Table of surface energy and mean nearest-neighbour distance for films that contain palladium

The following 9 films that contain palladium were calculated with MACE-MPA-0, using MACE 0.3.16. For each crystal the table shows the surface energy and mean nearest-neighbour distance.

| crystal | crystal structure | film | surface energy (J/m²) | mean nearest-neighbour distance (Å) |
|---|---|---|---|---|
| Co6Pd(100) | C2/m | 3.9 Å | 2.58 | 2.3796 |
| Pd2Pt3(10-11) | R-3m | 9.5 Å | 1.86 | 2.7198 |
| Pd3Ir(010) | P2_1/m | 3.9 Å | 1.69 | 2.5858 |
| Ni3Pd2(001) | Immm | 6.8 Å | 1.56 | 2.5093 |
| NiPd(100) | C2/m | 13.0 Å | 1.56 | 2.5392 |
| PdPtSiGe(010) | Pmc2_1 | 6.2 Å | 1.49 | 2.3784 |
| YPd2Ge2(100) | I4/mmm | 4.2 Å | 1.12 | 2.5926 |
| InPd(110) | CsCl type | 9.2 Å | 0.66 | 2.7961 |
| PdSe2(110) | Pa-3 | 9.0 Å | 0.48 | 2.4486 |

The surface energy ranges from 0.48 J/m² for PdSe2(110) to 2.58 J/m² for Co6Pd(100). Sorting the table by mean nearest-neighbour distance does not bring the surface energy into any recognizable order. Although the mean nearest-neighbour distance of Co6Pd(100) (2.3796 Å) is close to that of PdPtSiGe(010) (2.3784 Å), their surface energies differ clearly, at 2.58 J/m² and 1.49 J/m².